The table below lists the formation energy and lattice parameter c of 6 crystals of space group P-6m2. All values were calculated with r2SCAN-L in VASP.

```
crystal  formation energy (eV/atom)  c (Å)
TiW3N4                        -0.65  11.55
V2W3C5                        -0.20  13.86
Ta2W3C5                       -0.24  14.33
TiTa3N4                       -1.20  11.51
TiMo3N4                       -0.81  11.35
W3Mo2C5                       -0.21  14.21
```

- As a general tendency, the lattice parameter c is larger where the formation energy is higher.
- The trend is not followed by V2W3C5 and Ta2W3C5. The formation energy of V2W3C5 is higher (-0.20 eV/atom, against -0.24 eV/atom for Ta2W3C5), while the lattice parameter c of V2W3C5, at 13.86 Å, is smaller than the 14.33 Å of Ta2W3C5.
- The largest lattice parameter c belongs to Ta2W3C5 (14.33 Å), and the smallest to TiMo3N4 (11.35 Å).
- Averaged over the 3 crystals that contain titanium, the lattice parameter c is 11.47 Å. Over all the others, it is 14.13 Å.